Table of films with (110) faces that contain oxygen with electron affinity, minimum direct gap and ionisation energy

This table holds electron affinity, minimum direct gap and ionisation energy of 9 films with (110) faces that contain oxygen. None of it is measured. I calculated everything with LDA in SIESTA. I relaxed all crystal structures with PBEsol before these calculations.

| crystal | crystal structure | film | electron affinity (eV) | minimum direct gap (eV) | ionisation energy (eV) |
|---|---|---|---|---|---|
| HfSiO4(110) | I4_1/amd | 9.3 Å | 3.78 | 4.351 | 8.13 |
| Y2Si2O7(110) | C2/m | 10.7 Å | 2.23 | 4.289 | 6.52 |
| SiO2(110) | rutile | 5.9 Å | 4.40 | 4.038 | 8.44 |
| Si2N2O(110) | Cmc2_1 | 18.8 Å | 3.26 | 3.794 | 6.99 |
| SiGeO4(110) | C222_1 | 10.0 Å | 4.62 | 3.777 | 8.30 |
| ZrHfO4(110) | I4_1/a | 7.1 Å | 2.65 | 3.499 | 6.08 |
| HfTiO4(110) | I4_1/amd | 4.8 Å | 4.58 | 3.119 | 7.69 |
| TaNO(110) | C2/m | 11.1 Å | 4.56 | 2.151 | 6.62 |
| RbAuO(110) | I4/mmm | 7.0 Å | 1.72 | 1.722 | 3.40 |

Crystals with a higher ionisation energy mostly have a larger electron affinity too. One exception: HfSiO4(110) has a higher ionisation energy than TaNO(110), 8.13 eV against 6.62 eV, but its electron affinity is smaller, 3.78 eV against 4.56 eV. I see one more departure in SiO2(110) and HfTiO4(110). Although SiO2(110) has the higher ionisation energy at 8.44 eV (HfTiO4(110): 7.69 eV), the electron affinity of SiO2(110) is smaller, at 4.40 eV compared with 4.58 eV for HfTiO4(110). The ionisation energy hardly differs between Y2Si2O7(110) (6.52 eV) and TaNO(110) (6.62 eV). The electron affinity does: 2.23 eV against 4.56 eV.